Calculated values: band gap, ionisation energy and surface energy of films with (100) faces that contain oxygen

Listed here are 10 films with (100) faces that contain oxygen together with their band gap, ionisation energy and surface energy. All values were obtained from PBE calculations carried out in Quantum ESPRESSO.

| crystal | crystal structure | film | band gap (eV) | ionisation energy (eV) | surface energy (J/m²) |
|---|---|---|---|---|---|
| HfO2(100) | P4_2/nmc | 12.6 Å | 3.6 | 5.47 | 1.281 |
| SrBiBrO2(100) | Cmcm | 5.9 Å | 2.4 | 6.19 | 0.651 |
| LaCuSeO(100) | P4/nmm | 6.1 Å | 1.0 | 3.30 | 0.688 |
| Zr2SiSnO8(100) | I-4m2 | 6.8 Å | 2.4 | 7.17 | 0.498 |
| ZrO2(100) | P4_2/mnm | 4.9 Å | 4.3 | 7.59 | 0.971 |
| Ta2O5(100) | Pmmn | 9.7 Å | 2.3 | 6.14 | 0.722 |
| InBiO3(100) | Pnma | 12.2 Å | 2.0 | 5.81 | 0.639 |
| Mg2ZnO3(100) | C2/m | 19.2 Å | 2.5 | 5.17 | 0.740 |
| WO3(100) | P4/ncc | 5.3 Å | 2.7 | 8.37 | 0.721 |
| VAlO4(100) | I-4m2 | 5.5 Å | 0.8 | 7.34 | 0.564 |

The highest surface energy belongs to HfO2(100) (1.281 J/m²), the lowest to Zr2SiSnO8(100) (0.498 J/m²). Across the table, the band gap is usually larger where the surface energy is higher. Against this tendency, the band gap of LaCuSeO(100) is smaller than that of Zr2SiSnO8(100), 1.0 eV as opposed to 2.4 eV, even though LaCuSeO(100) has the higher surface energy of the two (0.688 J/m² as opposed to 0.498 J/m²).